Crystals that contain carbon, density of states near the Fermi level and Fermi velocity

For 10 crystals that contain carbon I ran LDA calculations in FLEUR to get the density of states near the Fermi level and Fermi velocity. The values are in the table. The structures are not relaxed at this level. I took them from a PBE relaxation done beforehand. The mean atomic mass is fixed by the formula, so it is not part of the calculated results.

```
crystal  structure  DOS within 0.2 eV of the Fermi level (states/eV per atom)  mean atomic mass (u)  mean Fermi velocity (×10⁵ m/s)
TaC      rock salt                                                      0.320                    96                            9.51
ZrTaSiC        R3m                                                      0.646                    78                            4.02
TaNbCN         R3m                                                      0.294                    75                            7.63
TaNbC2      P4/mmm                                                      0.340                    74                            8.43
TaVC2       P4/mmm                                                      0.511                    64                            5.12
ZrMoC2        R-3m                                                      0.329                    53                            4.90
ZrVC2         R-3m                                                      0.457                    42                            3.91
ZrVC2       P4/mmm                                                      0.492                    42                            3.91
Ti2C          R-3m                                                      0.636                    36                            2.85
Ti2CO         R-3m                                                      0.437                    31                            4.48
```

- Where the Fermi velocity is higher, the density of states near the Fermi level is usually lower. The rule is not strict.
- I note TaVC2 as an exception. Against ZrVC2 (R-3m), it has the higher Fermi velocity (5.12 ×10⁵ m/s against 3.91 ×10⁵ m/s), while its density of states near the Fermi level is higher (0.511 states/eV per atom against 0.457 states/eV per atom).
- The density of states near the Fermi level runs from 0.294 states/eV per atom for TaNbCN up to 0.646 states/eV per atom for ZrTaSiC.